### Point defects in crystals that contain cobalt: distance to the site's neighbours and density of states near the Fermi level

Listed below are 9 point defects in crystals that contain cobalt with their distance to the site's neighbours and density of states near the Fermi level, as obtained from r2SCAN calculations in the unnamed plane-wave code.

```
crystal     crystal structure                      defect  mean distance to neighbours (Å)  DOS within 0.4 eV of the Fermi level (states/eV per atom)
CoSn2                  I4/mcm  Pb-doped, cell of 24 atoms                           3.1708                                                        0.5
CoTe2                    Pnnm  Zn-doped, cell of 24 atoms                           2.7492                                                        0.7
TaCo3              Cu3Au type  Hf-doped, cell of 32 atoms                           2.5817                                                        0.8
Co2PdPtSi4                 Pm  Zn-doped, cell of 32 atoms                           2.5799                                                        0.3
CoNi3Si4                   R3  Ga-doped, cell of 32 atoms                           2.5781                                                        0.3
FeCo                CsCl type                    12.5% Sc                           2.5634                                                        0.4
Al4CoAg                  R-3m  Pd-doped, cell of 24 atoms                           2.5561                                                        0.4
CoNi3Si8                 Cmmm  Fe-doped, cell of 24 atoms                           2.2834                                                        0.2
CoPtO2                   R-3m                    14.3% Ag                           2.0997                                                        0.1
```

The highest density of states near the Fermi level in the table belongs to Hf-doped TaCo3 (0.8 states/eV per atom), the lowest density of states near the Fermi level to CoPtO2 with 14.3% Ag (0.1 states/eV per atom). The table shows a tendency for the distance to the site's neighbours to be larger in crystals whose density of states near the Fermi level is higher. Against the trend, Hf-doped TaCo3, although its density of states near the Fermi level (0.8 states/eV per atom) is higher than that of Pb-doped CoSn2 (0.5 states/eV per atom), has a distance to the site's neighbours of 2.5817 Å, which is smaller than the 3.1708 Å of Pb-doped CoSn2. The comparison of FeCo with 12.5% Sc with Zn-doped Co2PdPtSi4 is also not in line with the tendency: FeCo with 12.5% Sc has the higher density of states near the Fermi level of the two (0.4 states/eV per atom for FeCo with 12.5% Sc, 0.3 states/eV per atom for Zn-doped Co2PdPtSi4), and nevertheless its distance to the site's neighbours is smaller (2.5634 Å for FeCo with 12.5% Sc, 2.5799 Å for Zn-doped Co2PdPtSi4). For the 3 entries that contain silicon, the mean density of states near the Fermi level is 0.3 states/eV per atom, compared with 0.5 states/eV per atom for all other entries.